# Calculated minimum direct gap, ionisation energy and electron affinity for films that contain oxygen

Calculations with LAK in VASP give the minimum direct gap, ionisation energy and electron affinity of 12 films that contain oxygen. The table collects the results. Before these calculations, all structures were relaxed with PBEsol.

| crystal | crystal structure | film | minimum direct gap (eV) | ionisation energy (eV) | electron affinity (eV) |
|---|---|---|---|---|---|
| SrLaGaO4(100) | I4mm | 9.6 Å | 3.2 | 4.7 | 1.513 |
| AlGaCu2O4(001) | Pnnm | 5.8 Å | 1.4 | 4.9 | 3.460 |
| Ta2O5(010) | Cmmm | 13.0 Å | 2.6 | 5.9 | 4.360 |
| MgGe3SnO8(100) | – | 10 Å, Sn at the surface | 4.1 | 6.3 | 2.349 |
| Ti5Se2O8(001) | – | 12 Å, Se at the surface | 0.8 | 6.4 | 5.636 |
| LiCuO2(100) | C2/m | 12.5 Å | 1.1 | 6.4 | 5.688 |
| TiSiO4(110) | Imm2 | 14.6 Å | 1.0 | 6.5 | 5.521 |
| Al2O3(0001) | R-3c | 10.8 Å | 5.6 | 7.1 | 1.472 |
| Mg2SnO4(010) | Pbam | 14.7 Å | 4.0 | 7.2 | 3.287 |
| HfO2(100) | – | 10 Å, O at the surface | 4.6 | 7.6 | 2.961 |
| ZrTiO4(010) | P2/c | 5.1 Å | 4.3 | 8.5 | 4.189 |
| TiGe2O6(001) | C2 | 11.6 Å | 4.3 | 8.8 | 4.556 |

Crystals with a larger minimum direct gap tend to have a smaller electron affinity. The rule is not strict. Compare ZrTiO4(010) and SrLaGaO4(100). The minimum direct gap of ZrTiO4(010) is larger, at 4.3 eV against 3.2 eV. Yet its electron affinity is larger: 4.189 eV against 1.513 eV. The same holds for TiGe2O6(001) and AlGaCu2O4(001). The minimum direct gap of TiGe2O6(001) is 4.3 eV, and that of AlGaCu2O4(001) is 1.4 eV. Thus TiGe2O6(001) has the larger minimum direct gap. Its electron affinity of 4.556 eV is nevertheless larger than the 3.460 eV of AlGaCu2O4(001). The electron affinity reaches its maximum for LiCuO2(100) and its minimum for Al2O3(0001). The two values are 5.688 eV and 1.472 eV.